Calculated densities of states near the Fermi level for crystals that contain tantalum

Using VASP at the PBE+rVV10L level, we have calculated the densities of states near the Fermi level of 8 crystals that contain tantalum, and the table below sets them side by side. The crystal structures used here had been relaxed beforehand with PBE. Only the mean atomic mass stands apart from the calculated values, because it is determined by the formula.

\begin{tabular}{lrr}
\hline
crystal & mean atomic mass (u) & DOS within 0.2 eV of the Fermi level (states/eV per atom) \\
\hline
TiTa3B4 (Pm-3m) & 79 & 0.2 \\
Ta2NbN3 (P-62m) & 83 & 0.1 \\
TiTa3P4 (Pm-3m) & 89 & 0.7 \\
TaN (NiAs type) & 97 & 0.3 \\
Ta2WN3 (P-62m) & 98 & 0.5 \\
TaMn (Cmmm) & 118 & 1.0 \\
TaNb (Cmmm) & 137 & 1.4 \\
TaMo (Cmmm) & 138 & 0.7 \\
\hline
\end{tabular}

The table suggests that the density of states near the Fermi level generally follows the mean atomic mass: crystals whose mean atomic mass is higher mostly have a density of states near the Fermi level that is higher too. Looking closely, Ta2WN3 and TiTa3P4 do not fit the pattern. The mean atomic mass is 98 u for Ta2WN3 and 89 u for TiTa3P4, while the density of states near the Fermi level is 0.5 states/eV per atom for Ta2WN3 and 0.7 states/eV per atom for TiTa3P4, so the density of states near the Fermi level of Ta2WN3 is lower. Averaging over the 3 crystals that contain nitrogen, we obtain a density of states near the Fermi level of 0.3 states/eV per atom, whereas the rest of the table gives 0.8 states/eV per atom.